**The band gaps of crystals of space group R3m that contain tellurium**

We calculated the band gaps of 8 crystals of space group R3m that contain tellurium using mBJ as implemented in VASP 6.6.1. The table below collects the values. The structures used here had first been relaxed with PBEsol. The average atomic mass came from the formula alone, not from the calculations.

```
crystal      band gap (eV)  mean atomic mass (u)
Hg2TeSe               0.00                   152
ZnCd4Te5              1.83                   115
Cd2TeSe               1.43                   108
LiInTe2               0.70                    94
Ge4SnTe2Se3           0.43                    90
Zn2TeSe               1.89                    84
ZnBe3Te4              2.33                    75
ZnBeTeSe              2.68                    70
```

The mean atomic mass and the band gap tended to move in opposite directions in this table. Not every pair followed this tendency. ZnCd4Te5 had the higher mean atomic mass (115 u against 90 u for Ge4SnTe2Se3), yet its band gap was larger: 1.83 eV against 0.43 eV.